### Calculated band gaps of crystals with the half-Heusler structure

We look at 13 crystals with the half-Heusler structure. The table gives their band gaps. The values were calculated in Elk with LDA. Before these calculations, the structures had been relaxed with PBEsol. The mean atomic mass needs no calculation of the crystal. The formula is enough.

```
crystal  band gap (eV)  mean atomic mass (u)
LiMgP              1.4                    21
TiNF               1.5                    27
ZrNF               3.1                    41
VFeP               0.2                    46
LiZnAs             0.5                    49
SnNF               0.3                    51
TiCoAs             1.4                    61
LiAgSe             0.0                    65
MnNiSb             0.0                    78
ScNiBi             0.2                   104
HfPdSn             0.4                   135
YPtBi              0.0                   164
LaPtBi             0.0                   181
```

The band gap and the mean atomic mass mostly move in opposite ways. A crystal with a larger band gap usually has a lower mean atomic mass. TiCoAs has a larger band gap than VFeP (1.4 eV against 0.2 eV). Yet its mean atomic mass is higher: 61 u against 46 u. Take the 3 crystals that contain fluorine. Their band gap is 1.6 eV on average. The remaining crystals average 0.4 eV.